For 8 crystals with the fcc structure, the volume per atom and density listed in the table are results of calculations carried out with the unnamed code at the r2SCAN+SOC level.

```
crystal  volume per atom (Å³)  density (g/cm³)
Cu                      11.44             9.22
Pd                      14.94            11.82
Na                      37.71             1.01
Th                      32.31            11.93
Au                      17.37            18.83
Pt                      15.30            21.17
Ag                      17.26            10.38
Al                      15.85             2.83
```

The densities do not follow the volumes per atom in any recognisable way across these crystals. Throughout, density is obtained as the mean atomic mass over the volume per atom, where a mass in u divided by a volume in Å³ is converted to g/cm³ by the factor 1.6605. Cu has the smallest volume per atom in the table, 11.44 Å³, whereas that of Na, 37.71 Å³, is the largest.